**Results for crystals of space group R-3m that contain nitrogen: volume per atom, formation energy and density**

I computed the volume per atom, formation energy and density for 8 crystals of space group R-3m that contain nitrogen with r2SCAN, using the unnamed code, and collect the results in the following table. I obtained the mean atomic mass from the formula of each crystal, not from the calculations.

```
crystal   volume per atom (Å³)  formation energy (eV/atom)  density (g/cm³)  mean atomic mass (u)
Hf5C2N3                  11.97                     −1.6484             13.3                  95.8
Ce2AsN                   20.53                     −1.5016              7.5                  92.3
In2CN                    13.21                      0.7436              8.0                  63.9
Nb5C2N3                  10.98                     −0.9755              8.0                  53.1
Ti2Nb3N5                 10.23                     −1.4586              7.2                  44.4
ZrTiN2                   10.78                     −1.8943              6.4                  41.8
Sc3Ga2N5                 10.57                     −1.3592              5.4                  34.4
Al4GaN5                   8.46                     −1.1926              4.9                  24.8
```

In this table Ce2AsN has the largest volume per atom, 20.53 Å³, and Al4GaN5 the smallest, 8.46 Å³. In most cases, the crystal with the larger volume per atom also has the higher mean atomic mass. The tendency does not hold for Ce2AsN and Hf5C2N3: although the volume per atom of Ce2AsN (20.53 Å³) is larger than that of Hf5C2N3 (11.97 Å³), the mean atomic mass of Ce2AsN (92.3 u) is lower than that of Hf5C2N3 (95.8 u).